### Computed lattice parameter b and lattice parameter c for crystals of space group P-1 that contain nitrogen

Each row of the table is one of 9 crystals of space group P-1 that contain nitrogen, and the columns give the lattice parameter b and lattice parameter c. These values were obtained by calculation with r2SCAN in VASP.

```
crystal          b (Å)  c (Å)
La2C2BrN4Cl     7.7110  8.108
Sc3Al2InN6      6.9129  7.631
YSc6GaN8        6.4095  6.414
Sc6Al3GaIn2N12  6.2839  6.954
Sc6Al3Ga2InN12  6.2268  6.884
Zr7N4O8         6.2224  6.426
Ca4HfN4         6.1089  9.268
Sr2CrN3         5.9678  6.660
Hf2N2O          5.7799  7.942
```

If you look for a link between lattice parameter b and lattice parameter c here, you will not find a clear one. Averaged over the 3 crystals that contain gallium, the lattice parameter c is 6.751 Å, compared with 7.673 Å for the remaining crystals. For lattice parameter c, the table runs from 6.414 Å for YSc6GaN8 up to 9.268 Å for Ca4HfN4.